## Calculated electron–phonon coupling constant, electron mean free path at 300 K, mean nearest-neighbour distance and c-axis product of resistivity and mean free path of crystals of two elements

For 11 crystals of two elements I have computed the electron–phonon coupling constant, electron mean free path at 300 K, mean nearest-neighbour distance and c-axis product of resistivity and mean free path with PBEsol, using the unnamed code. The results are collected in the table below.

| crystal | structure | electron–phonon coupling λ | electron mean free path at 300 K (nm) | mean nearest-neighbour distance (Å) | c-axis product of resistivity and mean free path (×10⁻¹⁶ Ω m²) |
|---|---|---|---|---|---|
| OsO2 | rutile | 0.5 | 6.7 | 1.945 | 16.0 |
| Zr2C | R-3m | 0.3 | 7.6 | 2.280 | 22.0 |
| WP | WC type | 0.3 | 10.9 | 2.446 | 8.0 |
| Cu2W | P6/mmm | 0.5 | 4.3 | 2.449 | 6.9 |
| NiSn | NiAs type | 0.3 | 14.9 | 2.550 | 14.1 |
| CuPt | I4_1/amd | 0.2 | 12.1 | 2.656 | 10.5 |
| ZrAs | NiAs type | 0.4 | 4.5 | 2.730 | 10.6 |
| LaAl4 | I4/mmm | 0.4 | 7.1 | 2.734 | 10.3 |
| NbW | P4/mmm | 0.3 | 12.9 | 2.765 | 10.1 |
| TaNb2 | I4/mmm | 1.1 | 2.9 | 2.828 | 5.2 |
| SnSb | I4mm | 0.5 | 11.5 | 2.887 | 57.4 |

On the whole, crystals with a longer electron mean free path at 300 K have a smaller electron–phonon coupling constant, although there are exceptions. I note an exception in SnSb and ZrAs. Although SnSb has a longer electron mean free path at 300 K (11.5 nm) than ZrAs (4.5 nm), its electron–phonon coupling constant of 0.5 is larger than the 0.4 found for ZrAs. The electron mean free path at 300 K ranges from 2.9 nm for TaNb2 to 14.9 nm for NiSn.